Computed density of states near the Fermi level and volume per atom of crystals that contain germanium

Using VASP 6.6.1 at the PBEsol level, we obtain the density of states near the Fermi level and volume per atom of 15 crystals that contain germanium, listed in the table.

| crystal | structure | DOS within 0.2 eV of the Fermi level (states/eV per atom) | volume per atom (Å³) |
|---|---|---|---|
| ZrNiPd2Ge4 | Pm | 0.48 | 16.176 |
| Pt6Si2Ge | P-62m | 0.20 | 14.702 |
| NbGe2Pb2C | P3m1 | 0.49 | 21.939 |
| GeSn3C2 | P3m1 | 0.27 | 19.529 |
| GePb3C2 | P3m1 | 0.22 | 22.455 |
| TaSi4Ge5 | I-4m2 | 0.44 | 21.950 |
| NiPt5SiGe3 | Amm2 | 0.41 | 15.234 |
| PtIrGe2 | Pmc2_1 | 0.16 | 15.748 |
| Cu3AuGe4 | P2/m | 0.33 | 16.142 |
| GeSn3 | C2/c | 0.50 | 24.783 |
| Ge3Pb4C | Amm2 | 0.27 | 28.053 |
| CoPd5Si2Ge | Pm | 0.46 | 13.658 |
| CoNiSiGe | Pmmm | 0.58 | 11.422 |
| ZrSi3Ge2C2 | R3m | 0.39 | 14.850 |
| CdGeP2 | R3m | 0.26 | 22.800 |

For these crystals, knowing the density of states near the Fermi level tells us little about the volume per atom. Ge3Pb4C gives the largest volume per atom, 28.053 Å³. At the other end, CoNiSiGe gives 11.422 Å³.

Calculations of this kind leave open whether each crystal can actually be made, and some of the crystals exist only on paper.